Below you'll find 13 point defects in crystals that contain nitrogen with their defect formation energy and maximum gap near the Fermi level. These are calculated values. The method was LDA, run in GPAW.

```
crystal    crystal structure                                             defect  defect formation energy (eV)  max. gap near the Fermi level (eV)
TiSiN2O                 P2_1                       Ti vacancy, cell of 29 atoms                        13.676                                1.98
Si5GeN8                   Pm         Si vacancy (site 3 of 5), cell of 27 atoms                        11.229                                3.47
AlN                 wurtzite                       Al vacancy, cell of 35 atoms                        10.181                                3.66
Ge3N4                 P6_3/m                       Ge vacancy, cell of 27 atoms                         9.995                                1.69
ScAlN2                   R3m                       Al vacancy, cell of 27 atoms                         9.435                                2.37
Mg2SiGeN4               P2_1         Mg vacancy (site 1 of 2), cell of 31 atoms                         6.890                                3.06
Si9Ge3N16                 P1                  Si interstitial, cell of 29 atoms                         4.997                                1.83
ZnSiN2                  P3m1                  Si interstitial, cell of 37 atoms                         3.863                                0.82
Si3N4                 P6_3/m          N vacancy (site 2 of 2), cell of 27 atoms                         3.376                                1.37
Mg2SiSnN4                I-4                   N interstitial, cell of 33 atoms                         3.143                                0.50
YAl2In2N5                R3m  Al-on-In antisite (site 2 of 2), cell of 40 atoms                        -2.266                                1.15
Si3Ge3N8                 P-6                Si-on-Ge antisite, cell of 28 atoms                        -2.527                                3.45
SiGeN2O                   Cc                Si-on-Ge antisite, cell of 30 atoms                        -2.768                                4.01
```

There is no clear link between defect formation energy and maximum gap near the Fermi level among these crystals. Averaged over the 6 crystals that contain germanium, the maximum gap near the Fermi level is 2.92 eV. For the rest it is 1.69 eV.

The defect energies refer to exchange of atoms with the pure elements. The defects themselves are neutral.